The table lists the formation energy and density of 10 crystals that contain calcium, calculated with PBEsol in GPAW 26.7.0. Unlike the other columns, the mean atomic mass comes directly from the formula, not from the calculations.

| crystal | formation energy (eV/atom) | mean atomic mass (u) | density (g/cm³) |
|---|---|---|---|
| CaMnBi2 (P4/nmm) | −0.27 | 128.24 | 8.18 |
| CaTaFe4 (F-43m) | 0.12 | 74.07 | 8.93 |
| CaTiGa4 (P6/mmm) | −0.34 | 61.14 | 5.61 |
| CaSn2PbO6 (Fm-3m) | −1.80 | 58.07 | 7.30 |
| BaCaSn2O6 (I-42m) | −2.28 | 51.08 | 6.39 |
| Ca2Ge (Pnma) | −0.63 | 50.93 | 3.12 |
| Ca6GeSnO2 (Fm-3m) | −1.65 | 46.38 | 3.63 |
| SrCaMg4 (P6_3mc) | −0.11 | 37.49 | 2.15 |
| Ca2HgH6 (I4/mmm) | −0.24 | 31.87 | 4.83 |
| CaAlSnBO6 (R3) | −2.42 | 29.26 | 4.12 |

Crystals with a higher density tend to have a higher mean atomic mass as well. The trend does not hold for Ca2HgH6 and Ca2Ge. Although the density of Ca2HgH6 is higher (4.83 g/cm³ versus 3.12 g/cm³), its mean atomic mass, 31.87 u, is lower than that of Ca2Ge, 50.93 u. Although the atoms of Ca2Ge are heavier than those of Ca2HgH6, each takes up more volume (27.1 Å³ against 11.0 Å³), and this accounts for the lower density of Ca2Ge. The highest density belongs to CaTaFe4 (8.93 g/cm³), the lowest to SrCaMg4 (2.15 g/cm³).